We ran SCAN calculations in VASP for 13 crystals of space group Pmm2, and the table shows the resulting maximum atomic spin moments. Structure relaxation was done in an earlier step, using PBEsol. The mean atomic mass column needs no calculation of its own, since the formula fixes it.

| crystal | mean atomic mass (u) | max. spin moment of an atom (μB) |
|---|---|---|
| Al8Co3Ni2Cu3 | 43.79 | 0.79 |
| KTiSeO | 45.48 | 0.89 |
| VSn2SbO6 | 50.61 | 0.98 |
| ZrTiTa2O8 | 52.42 | 0.82 |
| FeCoNi2 | 58.04 | 3.04 |
| V2AuBiO6 | 60.38 | 0.80 |
| Al8Co3Cu3Pt2 | 60.84 | 0.95 |
| FeNi6Pt | 75.39 | 3.17 |
| MnFeCoPt | 91.20 | 3.59 |
| FeCoNiPt | 92.14 | 3.22 |
| CoAg3 | 95.64 | 2.08 |
| Fe2CoNi2Pt3 | 109.16 | 3.35 |
| InNi3Au3Sn | 125.06 | 0.98 |

As a rule of thumb for this set, the higher the mean atomic mass, the larger the maximum atomic spin moment, with some exceptions. The trend does not hold for InNi3Au3Sn and MnFeCoPt. InNi3Au3Sn has a higher mean atomic mass than MnFeCoPt (125.06 u and 91.20 u). Its maximum atomic spin moment of 0.98 μB is still smaller than the 3.59 μB of MnFeCoPt. If you split the table, the 5 crystals that contain iron come to a mean maximum atomic spin moment of 3.27 μB, compared with 1.04 μB for the rest. At the upper end of the maximum atomic spin moment range is MnFeCoPt, with 3.59 μB. At the lower end is Al8Co3Ni2Cu3, with 0.79 μB. Whether every crystal here can be made is beyond what these calculations show. Some exist only as computed structures.